Crystals that contain strontium: volume per atom and Debye temperature

Each row is one of 7 crystals that contain strontium. The columns give the volume per atom and Debye temperature. These are calculated values, obtained with PET-MAD-S 1.6 in UPET.

```
crystal,volume per atom (Å³),elastic Debye temperature (K)
SrZnSi3 (I4mm),19.05,324.6
Sr2AuP (Heusler),26.37,234.6
BaSrH4 (P4/mmm),18.61,356.2
SrCdF4 (P4/nmm),14.49,304.0
SrSeO3 (P2_1/m),15.32,333.6
SrCa3Zn2As4 (Amm2),28.93,214.0
SrAl3Ge3Pb2H3 (R3),19.90,259.8
```

As a rule of thumb, a larger volume per atom comes with a lower Debye temperature in this table. Some crystals do not follow it. Compare BaSrH4 and SrCdF4. BaSrH4 has the larger volume per atom, 18.61 Å³ against 14.49 Å³. But its Debye temperature is higher, 356.2 K against 304.0 K. BaSrH4 has the highest Debye temperature in the table, 356.2 K. SrCa3Zn2As4 has the lowest Debye temperature, 214.0 K.